# Formation energy and volume per atom for crystals of three elements

Below are the formation energy and volume per atom of 11 crystals of three elements, as calculated using PBE in VASP 6.6.1.

| crystal | structure | formation energy (eV/atom) | volume per atom (Å³) |
|---|---|---|---|
| YAl3N4 | P3m1 | −1.256 | 12.37 |
| TiCr2Si6 | C222 | −0.380 | 12.66 |
| Fe21Ge6Pb2 | Fm-3m | 0.222 | 13.96 |
| Al2CuPt | P4mm | −0.568 | 14.61 |
| Tb2Co3Si5 | C2/c | −0.772 | 14.90 |
| Mg3GaCo2 | Fd-3m | −0.139 | 15.79 |
| SrNi3As | P4/nmm | −0.315 | 16.62 |
| Er3Fe4Ge4 | Immm | −0.497 | 16.98 |
| Al6NiAg3 | P-3m1 | −0.115 | 16.98 |
| Ti2CuS4 | spinel | −1.162 | 17.96 |
| Ge7Se5S2 | R-3m | −0.206 | 21.93 |

The formation energy ranges from −1.256 eV/atom for YAl3N4 to 0.222 eV/atom for Fe21Ge6Pb2. No clear trend links volume per atom with formation energy across these crystals.